Calculated density and volume per atom for crystals that contain aluminium

We calculated the density and volume per atom of 14 crystals that contain aluminium with SevenNet-0 in SevenNet, and the table collects the results. The mean atomic mass needs no calculation beyond the formula itself.

```
crystal     structure  density (g/cm³)  mean atomic mass (u)  volume per atom (Å³)
InAlSb2         P-4m2             4.80                    96                 33.34
AlGa2InSb4         Cm             5.03                    96                 31.71
Al4Bi2SbP        P3m1             4.85                    85                 29.01
AlSb        NiAs type             5.16                    74                 23.92
Al2Ga2Sb3P         Pm             4.45                    74                 27.47
Al3CoPtRh        P4mm             9.13                    73                 13.27
AlSn        CsCl type             5.31                    73                 22.78
Al8CuPtIr2       C222             7.51                    72                 15.83
AlGa2Co3       P4/mmm             7.98                    57                 11.90
TaAlGe2O8       I-4m2             6.17                    40                 10.78
AlGa6N7          C2/m             6.77                    39                  9.53
AlGaFe2F10       C2/m             3.69                    28                 12.81
V2AlO4           Imma             4.22                    28                 10.85
ScAlB2N4           Pm             3.62                    19                  8.57
```

Crystals with a larger volume per atom mostly have a higher mean atomic mass as well. For AlGaFe2F10 and TaAlGe2O8, the volume per atom is 12.81 Å³ and 10.78 Å³, and the mean atomic mass is 28 u and 40 u. Here the crystal with the larger volume per atom has the lower mean atomic mass, against the tendency. Averaged over the 5 crystals that contain antimony, the volume per atom is 29.09 Å³. For the remaining crystals the mean is 12.92 Å³.